Young's modulus, longitudinal speed of sound, elastic constant C33 and elastic constant C44 of crystals of space group P6_3/mmc

For 13 crystals of space group P6_3/mmc we now have Young's modulus, longitudinal speed of sound, elastic constant C33 and elastic constant C44, calculated at the MACE-MPA-0 level in MACE. They are all in the table.

```json
[
  {"crystal": "HfTa3C2", "Young's modulus (GPa)": 162.2, "longitudinal speed of sound (km/s)": 4.76, "C33 (GPa)": 399.3, "C44 (GPa)": 35},
  {"crystal": "Hf4Al3C6", "Young's modulus (GPa)": 376.9, "longitudinal speed of sound (km/s)": 6.93, "C33 (GPa)": 373.3, "C44 (GPa)": 151},
  {"crystal": "NbNi3", "Young's modulus (GPa)": 252.0, "longitudinal speed of sound (km/s)": 6.28, "C33 (GPa)": 356.1, "C44 (GPa)": 89},
  {"crystal": "Nb2BAs", "Young's modulus (GPa)": 272.2, "longitudinal speed of sound (km/s)": 6.74, "C33 (GPa)": 318.8, "C44 (GPa)": 142},
  {"crystal": "Zr2RuC", "Young's modulus (GPa)": 152.0, "longitudinal speed of sound (km/s)": 5.35, "C33 (GPa)": 282.8, "C44 (GPa)": 37},
  {"crystal": "InCuO2", "Young's modulus (GPa)": 87.6, "longitudinal speed of sound (km/s)": 5.00, "C33 (GPa)": 278.1, "C44 (GPa)": 16},
  {"crystal": "Nb2SiAs", "Young's modulus (GPa)": 200.1, "longitudinal speed of sound (km/s)": 6.08, "C33 (GPa)": 234.9, "C44 (GPa)": 136},
  {"crystal": "MgHfSi", "Young's modulus (GPa)": 155.7, "longitudinal speed of sound (km/s)": 5.12, "C33 (GPa)": 162.8, "C44 (GPa)": 93},
  {"crystal": "LuAl3", "Young's modulus (GPa)": 82.1, "longitudinal speed of sound (km/s)": 4.53, "C33 (GPa)": 144.8, "C44 (GPa)": 52},
  {"crystal": "SrCuN", "Young's modulus (GPa)": 102.5, "longitudinal speed of sound (km/s)": 4.73, "C33 (GPa)": 137.8, "C44 (GPa)": 43},
  {"crystal": "GdTlHg", "Young's modulus (GPa)": 55.8, "longitudinal speed of sound (km/s)": 2.53, "C33 (GPa)": 69.2, "C44 (GPa)": 23},
  {"crystal": "GdAlHg", "Young's modulus (GPa)": 104.7, "longitudinal speed of sound (km/s)": 3.61, "C33 (GPa)": 65.2, "C44 (GPa)": 48},
  {"crystal": "La2MgPb", "Young's modulus (GPa)": 32.9, "longitudinal speed of sound (km/s)": 2.85, "C33 (GPa)": 57.8, "C44 (GPa)": 14}
]
```

Longitudinal speed of sound and Young's modulus tend to go up together here: where the longitudinal speed of sound is higher, the Young's modulus is mostly higher as well. Not every pair follows it. For Zr2RuC the longitudinal speed of sound is 5.35 km/s and for HfTa3C2 it is 4.76 km/s, but the Young's modulus of Zr2RuC (152.0 GPa) is lower than that of HfTa3C2 (162.2 GPa). Same story for InCuO2 versus GdAlHg. The longitudinal speed of sound of InCuO2 is higher, 5.00 km/s compared with 3.61 km/s, but its Young's modulus is lower, at 87.6 GPa against 104.7 GPa for GdAlHg.